### Mean nearest-neighbour distance, formation energy and density of crystals that contain nitrogen

Calculated values of mean nearest-neighbour distance, formation energy and density are reported here for 15 crystals that contain nitrogen. They were obtained with the unnamed code at the r2SCAN level.

```
crystal,mean nearest-neighbour distance (Å),formation energy (eV/atom),density (g/cm³)
ScAl2InN4 (P-42m),1.97,-1.2146,4.47
ThY3N4 (Pm-3m),2.49,-1.9138,7.47
Ta3VN2 (P3m1),2.12,-0.9131,13.58
Hf3Ti3N8 (Imm2),2.00,-1.6906,7.78
TaMo2N3 (P-6m2),2.18,-0.6748,11.22
Al5InSbN5 (P3m1),1.98,-0.9945,4.41
Nb5C2N3 (R-3m),2.20,-0.9755,8.02
Al2InN3 (P-3m1),2.10,-0.8003,6.02
SiGeN2O (Cc),1.69,-1.2417,3.75
La2TaN3O (Immm),2.15,-2.0247,8.25
Zr2NbCN2 (P3m1),2.25,-1.4853,7.36
NbCuN2 (R-3m),1.90,-0.5824,6.18
Sc3Ta2N3O4 (I-4m2),2.03,-2.2034,6.75
Lu3Si5N9O (Pbcm),1.80,-1.7468,6.44
InCd2N (R-3m),2.54,0.3345,7.82
```

On the whole, the density tends to be higher where the mean nearest-neighbour distance is larger. A comparison of ThY3N4 and Ta3VN2 runs against this tendency. ThY3N4 has the larger mean nearest-neighbour distance of the two (2.49 Å against 2.12 Å), while its density (7.47 g/cm³) is lower than that of Ta3VN2 (13.58 g/cm³). A comparison of Al5InSbN5 with Lu3Si5N9O gives a further counter-example. Despite its larger mean nearest-neighbour distance (1.98 Å, against 1.80 Å for Lu3Si5N9O), Al5InSbN5 shows a density of 4.41 g/cm³, which is lower than the value of 6.44 g/cm³ obtained for Lu3Si5N9O. Ta3VN2 shows the highest density of all entries, 13.58 g/cm³. At the other end of the range lies SiGeN2O, with 3.75 g/cm³. Averaged over the 4 crystals that contain tantalum, the density is 9.95 g/cm³. For the other crystals the average is 6.34 g/cm³.

Calculations of this kind do not show whether all of these crystals can be made, and some of them exist only on paper.